Listed below are 10 crystals with the fcc structure. For each, the bulk modulus, product of resistivity and mean free path and Drude plasma energy were obtained by calculation with LDA in VASP.

```
crystal  bulk modulus (GPa)  resistivity × mean free path (×10⁻¹⁶ Ω m²)  Drude plasma energy (eV)
Li                    14.97                                         9.1                     6.682
Ag                   138.95                                         8.2                     9.369
Au                   194.67                                         8.2                     9.030
Ir                   405.87                                         3.7                    10.776
Ni                   251.82                                         3.8                     7.261
Pt                   307.34                                         3.4                     9.029
Ti                   121.27                                         4.9                     6.393
Al                    84.42                                         4.9                    12.547
Rh                   318.44                                         3.2                    10.435
Cu                   186.55                                         6.4                     9.319
```

Of all crystals listed, Ir has the highest bulk modulus (405.87 GPa) and Li the lowest (14.97 GPa). A larger product of resistivity and mean free path goes, as a rule, with a lower bulk modulus. A counterexample is provided by Au and Ti. The product of resistivity and mean free path is 8.2 ×10⁻¹⁶ Ω m² for Au and 4.9 ×10⁻¹⁶ Ω m² for Ti, so that of Au is larger. The bulk modulus is 194.67 GPa for Au and 121.27 GPa for Ti, so that of Au is higher.